### Calculated ionisation energy and minimum direct gap for films with (11-20) faces that contain germanium

Entries: 14 films with (11-20) faces that contain germanium. Columns: ionisation energy and minimum direct gap, as calculated with PBE in GPAW 26.7.0.

| crystal | crystal structure | film | ionisation energy (eV) | minimum direct gap (eV) |
|---|---|---|---|---|
| ZnGeO3(11-20) | R-3 | 10.1 Å | 7.29 | 1.7 |
| Si2GeC(11-20) | R3m | 3.6 Å | 5.01 | 1.1 |
| GeSn(11-20) | R-3m | 6.6 Å, H-capped | 4.72 | 0.8 |
| SiGe5(11-20) | P3m1 | 6.0 Å, H-capped | 4.67 | 1.5 |
| Ge3C(11-20) | P6_3mc | 7.3 Å | 4.29 | 0.2 |
| MgGeN2(11-20) | P3m1 | 9.7 Å | 4.85 | 0.7 |
| BeGeAs2(11-20) | R3m | 7.7 Å | 4.99 | 0.6 |
| Ge(11-20) | R-3 | 12.5 Å, H-capped | 4.37 | 0.5 |
| GeSn2Pb(11-20) | P3m1 | 4.6 Å | 4.30 | 0.2 |
| GeSnTeSe(11-20) | R3m | 4.2 Å | 4.86 | 1.1 |
| Si3Ge2Sn(11-20) | P3m1 | 8.1 Å, H-capped | 4.60 | 1.2 |
| Ge5Sn(11-20) | P3m1 | 4.2 Å, H-capped | 4.97 | 1.9 |
| SiGeSn2(11-20) | P3m1 | 8.6 Å, H-capped | 4.59 | 0.9 |
| Si3Ge(11-20) | R3m | 3.9 Å, H-capped | 5.09 | 2.1 |

In most cases a larger minimum direct gap comes with a higher ionisation energy. The comparison between Si3Ge2Sn(11-20) and BeGeAs2(11-20) breaks the pattern. The minimum direct gap is 1.2 eV for Si3Ge2Sn(11-20) and 0.6 eV for BeGeAs2(11-20), but the ionisation energy of Si3Ge2Sn(11-20), 4.60 eV, is lower than the 4.99 eV found for BeGeAs2(11-20).